The table below lists the bulk modulus and lattice parameter a of 11 crystals with the fcc structure, as calculated with PET-OMat-S in UPET.

```
crystal,bulk modulus (GPa),a (Å)
Ir,334,3.87
Re,334,3.92
Tc,251,3.87
Pt,250,3.97
Pd,159,3.94
Cu,145,3.61
Ag,87,4.15
Al,76,4.04
Sn,47,4.82
Mg,28,4.50
Ca,17,5.52
```

The bulk modulus and the lattice parameter a move in opposite directions in most cases, though not in every pair of crystals. Re departs from this tendency. Its bulk modulus is higher than that of Cu (334 GPa against 145 GPa), yet its lattice parameter a is larger (3.92 Å against 3.61 Å).